The table lists the volume per atom and shear modulus of 19 crystals of 5 elements, calculated with PET-MAD-S 1.6+D3(BJ) in UPET.

```
crystal        structure  volume per atom (Å³)  shear modulus (GPa)
V4AlGaBi2O16          P1                 11.30                 43.5
AlGa6InAs4P4          P1                 21.84                 42.2
Al2Ga8Sb6As3P         P1                 25.66                 35.3
Zn2Cd2TeSe2S          P3                 25.73                 19.1
AlGaIn4Sb2As4         C2                 28.13                 26.1
Y2AlGa2InN6           P1                 13.60                 62.1
Al3Ga3Sb3As2P       P31m                 25.00                 34.8
HgH4C3NCl2           P-1                 13.80                  4.7
MgZn3Si2Ge2N8         P1                 10.78                110.0
ZnCu2SiSeS3           Cm                 18.33                 32.1
AlCdAgHgTe4          I-4                 32.36                 13.5
Mg3ZnSi2Ge2N8         P1                 10.95                104.0
AlGa3In2As3P3         P1                 22.89                 38.7
MgCd3Te2SeS         Pmm2                 29.80                 14.9
Ti2PdPtSiGe         Pmm2                 16.78                 64.1
Mg2Ag4Ge2Te7S         P1                 29.93                 12.4
Ga6Cu2AsP3Te4       Fmm2                 23.54                 35.5
AlGa2In3Se3S3         Cm                 25.23                 19.1
AlGa4Sb3AsP           P1                 25.35                 35.9
```

Across the table, a larger volume per atom generally occurs with a lower shear modulus. Compared with HgH4C3NCl2, Al2Ga8Sb6As3P has a larger volume per atom (25.66 Å³ versus 13.80 Å³) and yet a higher shear modulus (35.3 GPa versus 4.7 GPa). Of all entries, MgZn3Si2Ge2N8 has the highest shear modulus, at 110.0 GPa, and HgH4C3NCl2 the lowest shear modulus, at 4.7 GPa. For Y2AlGa2InN6 and HgH4C3NCl2, the volume per atom is almost the same, 13.60 Å³ and 13.80 Å³, whereas the shear modulus is clearly different, 62.1 GPa and 4.7 GPa. Grouping the crystals by whether they contain silicon gives a mean shear modulus of 77.5 GPa for the 4 that do and 29.2 GPa for the others.